For 9 point defects in crystals that contain indium, the gap between filled and empty levels and defect formation energy were calculated in VASP with r2SCAN, and the table collects the results.

```
crystal     crystal structure                                             defect  gap between filled and empty levels (eV)  defect formation energy (eV)
Ga2InP3                Cmc2_1          P vacancy (site 3 of 3), cell of 23 atoms                                       0.0                         3.617
In3AsP2                  Pmm2                  As interstitial, cell of 25 atoms                                       0.1                         3.123
GaInAsP                  Pmm2                       As vacancy, cell of 31 atoms                                       0.0                         2.889
In4PN3                  P-43m                   P interstitial, cell of 33 atoms                                       0.0                         1.831
Hf2InPt2Sb              I-42d                  Li interstitial, cell of 25 atoms                                       0.0                         0.680
Y2GaInN4                 R-3m                In-on-Ga antisite, cell of 32 atoms                                       2.3                         0.180
GaInAs2                  Amm2  Ga-on-In antisite (site 3 of 3), cell of 32 atoms                                       0.3                        -0.086
AlIn4As4P                  Cm  Al-on-In antisite (site 2 of 4), cell of 30 atoms                                       0.7                        -0.447
AlInO3                    R3c                Al-on-In antisite, cell of 40 atoms                                       3.3                        -3.127
```

- Across the table, the 5 crystals that contain phosphorus had a mean gap between filled and empty levels of 0.2 eV, and the others one of 1.5 eV.
- As a tendency, crystals with a higher defect formation energy showed a smaller gap between filled and empty levels.
- A counterexample was the As interstitial in In3AsP2 compared with the Li interstitial in Hf2InPt2Sb. Its defect formation energy of 3.123 eV exceeded the 0.680 eV of the Li interstitial in Hf2InPt2Sb, but its gap between filled and empty levels of 0.1 eV was larger than the 0.0 eV of the Li interstitial in Hf2InPt2Sb.

All defects were treated as neutral, with energies referred to exchange of atoms with the pure elements.